Lattice parameter c and minimum direct gap computed for crystals of space group R-3c that contain oxygen

For 16 crystals of space group R-3c that contain oxygen we calculated the lattice parameter c and minimum direct gap with PBEsol, using the unnamed code, and the results are collected in the table below.

```
crystal	c (Å)	minimum direct gap (eV)
CaCO3	16.8803	5.15
Cs6Cl4O	16.5179	2.26
ZnCO3	14.8869	4.60
In2O3	14.5358	1.17
Sc2O3	14.1261	4.30
SrZrO3	14.0968	3.74
SrSnO3	13.8531	2.12
AlBO3	13.7383	5.92
Ga2O3	13.4496	2.95
GaInO3	13.1602	1.47
TeO3	13.1287	1.40
LaAlO3	13.0482	3.97
Al2O3	13.0147	6.03
LuGaO3	12.7536	3.79
LuAlO3	12.4980	5.08
ScAlO3	12.4318	4.00
```

The lattice parameter c is largest for CaCO3 (16.8803 Å) and smallest for ScAlO3 (12.4318 Å). Within this table, the lattice parameter c and the minimum direct gap show no clear relation to each other. Taken as a group, the 5 crystals that contain aluminium average 12.9462 Å in lattice parameter c, against 14.3081 Å for all other entries. LaAlO3 and Al2O3 have nearly the same lattice parameter c (13.0482 Å and 13.0147 Å), yet their minimum direct gap differs clearly, 3.97 eV against 6.03 eV.